**Effective hole mass and mean nearest-neighbour distance for a set of crystals that contain aluminium**

The table below lists the effective hole mass and mean nearest-neighbour distance of 13 crystals that contain aluminium, calculated with r2SCAN in the unnamed plane-wave code.

| crystal | structure | hole mass (mₑ) | mean nearest-neighbour distance (Å) |
|---|---|---|---|
| AlGa2Sb3 | P3m1 | 0.11 | 2.6588 |
| AlGaSbAs | Cm | 0.13 | 2.5122 |
| AlGaInSb2P | C222_1 | 0.14 | 2.5661 |
| AlGa5P6 | C222 | 0.25 | 2.3621 |
| AlGaAsP | Cm | 0.25 | 2.3893 |
| Zn3Al3SbAs2Se3 | Cm | 0.27 | 2.4542 |
| AlCd2AgTe4 | Amm2 | 0.28 | 2.7058 |
| Zn2AlCuTe4 | I-42m | 0.32 | 2.6068 |
| AlAs | wurtzite | 0.33 | 2.4564 |
| YAlInN3 | P-3m1 | 0.67 | 2.2459 |
| Y6AlInN8 | C2/m | 0.69 | 2.3383 |
| YAl2BiO6 | R32 | 1.25 | 1.9812 |
| YAl2InN4 | P-42m | 1.56 | 1.9989 |

On the whole, the mean nearest-neighbour distance is smaller where the effective hole mass is larger, though the tendency is not strict. Comparing AlCd2AgTe4 with AlGaSbAs gives a counterexample. The effective hole mass is larger for AlCd2AgTe4 (0.28 mₑ against 0.13 mₑ), while the mean nearest-neighbour distance is larger (2.7058 Å against 2.5122 Å). Of the crystals in the table, AlCd2AgTe4 has the largest mean nearest-neighbour distance (2.7058 Å) and YAl2BiO6 the smallest (1.9812 Å).